The table below covers 6 crystals that contain nitrogen. The minimum direct gaps in it were calculated with G0W0@r2SCAN, using VASP. Before these calculations, the crystal structures had already been relaxed with HSE06. The mean atomic mass isn't something we calculated. It follows directly from the formula.

```
crystal	minimum direct gap (eV)	mean atomic mass (u)
YN (rock salt)	1.259	51.5
Cu3N (ReO3 type)	0.739	51.2
AlGa4InN6 (Cmmm)	2.527	42.1
Ca2PN3 (Cmce)	4.228	25.5
Ga2B3N5 (Cm)	5.177	24.2
AlBN2 (R3m)	5.552	16.5
```

For minimum direct gap, the two ends are AlBN2 at 5.552 eV and Cu3N at 0.739 eV. If you sort by minimum direct gap, the mean atomic mass mostly goes down, so a larger minimum direct gap tends to come with a lower mean atomic mass. Against the trend, YN has a larger minimum direct gap than Cu3N, 1.259 eV against 0.739 eV, and a mean atomic mass that is higher, 51.5 u against 51.2 u.